## Table of density of states near the Fermi level, density and maximum zone-centre phonon frequency without LO shift: crystals that contain cobalt

The density of states near the Fermi level, density and maximum zone-centre phonon frequency without LO shift below were calculated for 11 crystals that contain cobalt with PBEsol, using VASP.

```
crystal      structure  DOS within 0.2 eV of the Fermi level (states/eV per atom)  density (g/cm³)  max. phonon at Γ, no LO shift (cm⁻¹)
V2Co      antifluorite                                                      1.766            6.502                                   247
Co2IrRu         P4/mmm                                                      1.267           14.286                                   230
TaCo2Sn        Heusler                                                      1.115           12.354                                   202
CoAg2           I4/mmm                                                      1.063           10.368                                   212
BeCo         CsCl type                                                      0.940            6.687                                   545
CoSi         CsCl type                                                      0.894            6.927                                   283
CoNiW2            Pmmm                                                      0.670           15.688                                   251
In2CoCu        Heusler                                                      0.588            9.530                                   174
CoB4              Pnnm                                                      0.434            4.807                                   916
CoSi              C2/m                                                      0.398            6.815                                   438
Co2NiSi6         P-3m1                                                      0.227            5.056                                   414
```

The maximum zone-centre phonon frequency without LO shift is highest for CoB4, at 916 cm⁻¹, and lowest for In2CoCu, at 174 cm⁻¹. The density is mostly lower where the maximum zone-centre phonon frequency without LO shift is higher.

Compare CoNiW2 with In2CoCu. With 251 cm⁻¹, CoNiW2 has the higher maximum zone-centre phonon frequency without LO shift (against 174 cm⁻¹), yet its density of 15.688 g/cm³ is higher than the 9.530 g/cm³ of In2CoCu. Another exception: BeCo has a higher maximum zone-centre phonon frequency without LO shift than Co2NiSi6 (545 cm⁻¹ against 414 cm⁻¹) and still a higher density (6.687 g/cm³ against 5.056 g/cm³). V2Co and CoNiW2 have nearly the same maximum zone-centre phonon frequency without LO shift (247 cm⁻¹ and 251 cm⁻¹) but clearly different densities (6.502 g/cm³ and 15.688 g/cm³).